**Table of minimum direct gap, electron affinity and ionisation energy for films with (110) faces**

Below are 9 films with (110) faces. For each one the minimum direct gap, electron affinity and ionisation energy were calculated with PBEsol, using Quantum ESPRESSO. Before these calculations, the structures had been relaxed with PBE.

| crystal | crystal structure | film | minimum direct gap (eV) | electron affinity (eV) | ionisation energy (eV) |
|---|---|---|---|---|---|
| SiGeO4(110) | C222_1 | 15.2 Å | 4.1 | 4.190 | 8.261 |
| SiO2(110) | I-4 | 18.8 Å | 3.8 | 4.326 | 8.123 |
| BN(110) | zinc blende | 16.6 Å | 2.9 | 4.303 | 6.737 |
| InCuSe2(110) | I-42d | 4.2 Å | 1.2 | 4.136 | 5.347 |
| InP(110) | zinc blende | 8.4 Å | 1.2 | 4.065 | 5.254 |
| SiC(110) | zinc blende | 6.2 Å, H-capped | 2.4 | 2.796 | 5.151 |
| GeSiC2(110) | I-42d | 11.1 Å, H-capped | 2.0 | 2.840 | 4.780 |
| In3SbP2(110) | – | 13 Å, Sb at the surface | 0.3 | 3.994 | 4.332 |
| C(110) | diamond | 6.3 Å, H-capped | 2.3 | 1.031 | 3.326 |

- As a rule, the ionisation energy is higher in the crystals whose minimum direct gap is larger. The rule is not strict.
- The trend has exceptions. One is C(110). Its minimum direct gap is 2.3 eV, above the 1.2 eV of InCuSe2(110). But its ionisation energy, 3.326 eV, is lower than the 5.347 eV of InCuSe2(110).
- Take the 3 crystals that contain indium. Their minimum direct gap is 0.9 eV on average. The remaining crystals average 2.9 eV.